## Band gap and formation energy of crystals of space group F-43m that contain oxygen from calculation

For 10 crystals of space group F-43m that contain oxygen, the band gap and formation energy given below were calculated with PBEsol using CP2K.

```
crystal     band gap (eV)  formation energy (eV/atom)
LaTiAlGeO6          2.539                      -2.743
LaTiAlPbO6          2.522                      -2.830
CaZrTiPbO6          2.445                      -2.838
KBaZrNbO6           2.171                      -3.001
LaTiAlSnO6          1.876                      -2.804
Zn4SiSnO8           1.172                      -1.651
KBaNbPbO6           1.036                      -2.164
AlGaOs4O8           0.000                      -0.688
Ni5CuO8             0.000                      -0.875
SrCaFePbO6          0.000                      -1.773
```

A larger band gap tends to go with a lower formation energy in this table. The tendency does not hold for LaTiAlGeO6 and KBaZrNbO6. Although LaTiAlGeO6 has the larger band gap, 2.539 eV compared with 2.171 eV, its formation energy of -2.743 eV/atom is higher than the -3.001 eV/atom of KBaZrNbO6.

The 4 crystals that contain titanium have a mean formation energy of -2.804 eV/atom, the others one of -1.692 eV/atom. Of all entries, AlGaOs4O8 has the highest formation energy (-0.688 eV/atom) and KBaZrNbO6 has the lowest (-3.001 eV/atom). One element descends its group in the series LaTiAlGeO6 -2.743 eV/atom, LaTiAlSnO6 -2.804 eV/atom, LaTiAlPbO6 -2.830 eV/atom, and the formation energy becomes smaller at each step.